Calculated here with PBE in Quantum ESPRESSO: density of states near the Fermi level, distance to the site's neighbours and change in volume per atom of 12 point defects in crystals that contain strontium, one row per crystal.

| crystal | crystal structure | defect | DOS within 0.4 eV of the Fermi level (states/eV per atom) | mean distance to neighbours (Å) | change in volume (%) |
|---|---|---|---|---|---|
| SrCaAl4Si4 | P2/m | 25% In | 0.14 | 2.6715 | 3.9 |
| SrCaCu2Sb2 | P-3m1 | Pb-doped, cell of 24 atoms | 0.20 | 2.9484 | 5.0 |
| SrCu2O3 | Pmmn | 16.7% N | 0.37 | 1.8283 | 4.5 |
| SrPd2AsP | P4mm | 25% K | 0.40 | 3.3645 | 0.1 |
| Sr2InPd2 | C2/c | 25% Ag | 0.53 | 2.8824 | 2.9 |
| SrNi2As2 | I4/mmm | 25% P, +3% biaxial strain in the (001) plane | 0.54 | 2.2363 | −2.1 |
| SrPd2Ge2 | I4/mmm | Y-doped, cell of 25 atoms | 0.55 | 3.4054 | −2.0 |
| SrPt2 | cubic Laves | La-doped, cell of 24 atoms | 0.60 | 3.2889 | 0.0 |
| Sr2N | R-3m | 25% B | 0.68 | 2.7813 | 6.4 |
| SrCo2As2 | I4/mmm | 25% Si | 0.69 | 2.2579 | −3.5 |
| SrCd | CsCl type | 6.25% Zr | 0.77 | 3.1623 | −3.1 |
| SrMg2 | P6_3/mmc | 25% Zr | 0.94 | 3.6303 | −8.7 |

Of all entries, SrMg2 with 25% Zr comes out with the highest density of states near the Fermi level (0.94 states/eV per atom) and SrCaAl4Si4 with 25% In with the lowest density of states near the Fermi level (0.14 states/eV per atom). There is a general tendency for a higher density of states near the Fermi level to come with a smaller change in volume per atom.

An exception is Sr2N with 25% B against SrPd2AsP with 25% K. Its density of states near the Fermi level is higher (0.68 states/eV per atom against 0.40 states/eV per atom), yet its change in volume per atom is larger (6.4 % against 0.1 %). Similar density of states near the Fermi level does not mean similar change in volume per atom here. Sr2N with 25% B (0.68 states/eV per atom) and SrCo2As2 with 25% Si (0.69 states/eV per atom) reach 6.4 % and −3.5 % respectively.